Grüneisen parameter and elastic constant C12 computed for crystals that contain niobium

The table below lists the Grüneisen parameter and elastic constant C12 of 11 crystals that contain niobium, calculated with PBEsol in Quantum ESPRESSO 7.5. The mean atomic mass is not a calculated quantity but follows directly from the chemical formula.

```
crystal             mean atomic mass (u)  Grüneisen parameter at 300 K  C12 (GPa)
Ti2NbCN2 (I4mm)                       38                           1.8      228.4
Hf2NbC2N (I4mm)                       81                           1.8      211.0
NbZn3 (Cu3Au type)                    72                           1.6      103.4
NbAl3 (I4/mmm)                        43                           1.5      101.0
LiNbS2 (P6_3/mmc)                     41                           1.4       54.0
NbAs (I4_1md)                         84                           1.5      157.3
NbP (WC type)                         62                           1.3      120.6
NbAlRu2 (P4/mmm)                      81                           1.8      161.2
HfNbC2 (P4/mmm)                       74                           1.8      192.8
NbAlRu2 (Heusler)                     81                           1.7      160.2
TiNbRu2 (Heusler)                     86                           2.1      205.9
```

Crystals with a higher elastic constant C12 tend to have a larger Grüneisen parameter as well. Not all crystals follow this pattern. The elastic constant C12 is higher for Ti2NbCN2 (228.4 GPa) than for TiNbRu2 (205.9 GPa), whereas the Grüneisen parameter of Ti2NbCN2 (1.8) is smaller than that of TiNbRu2 (2.1).